Computed effective electron mass, effective hole mass and band gap of crystals that contain germanium

We calculated effective electron mass, effective hole mass and band gap for 10 crystals that contain germanium. The method was PBE, and the program was FLEUR. The crystal structures were relaxed beforehand with rev-vdW-DF2.

| crystal | electron mass (mₑ) | hole mass (mₑ) | band gap (eV) |
|---|---|---|---|
| Ge3SnBr8 (P-6m2) | 1.1 | 1.74 | 1.674 |
| Ge3SnI8 (P-6m2) | 0.8 | 1.15 | 1.234 |
| Sc4GeTe7 (P-3m1) | 0.6 | 0.39 | 0.382 |
| Sc2Ge2S5 (P-3m1) | 0.4 | 0.53 | 0.922 |
| GePbO2 (P4mm) | 0.3 | 1.18 | 1.012 |
| GeSnO2 (P4mm) | 0.3 | 1.15 | 0.691 |
| Sc2Ge2Se5 (P-3m1) | 0.2 | 0.64 | 0.767 |
| GeBi3SbS7 (P3m1) | 0.2 | 0.43 | 0.555 |
| GeBi3SbTe7 (P3m1) | 0.1 | 0.07 | 0.336 |
| Ge2As2Te5 (P-3m1) | 0.1 | 0.07 | 0.291 |

Averaged over the 3 crystals that contain tin, the effective electron mass is 0.7 mₑ. The remaining crystals give 0.3 mₑ. Sorting by the band gap roughly sorts the crystals by the effective electron mass as well, in the same direction. One exception involves Sc2Ge2Se5 and Sc4GeTe7. Of the two, Sc2Ge2Se5 has the larger band gap, 0.767 eV to 0.382 eV. Its effective electron mass, at 0.2 mₑ, is smaller than the 0.6 mₑ of Sc4GeTe7. With PBE, calculated band gaps tend to be smaller than measured ones.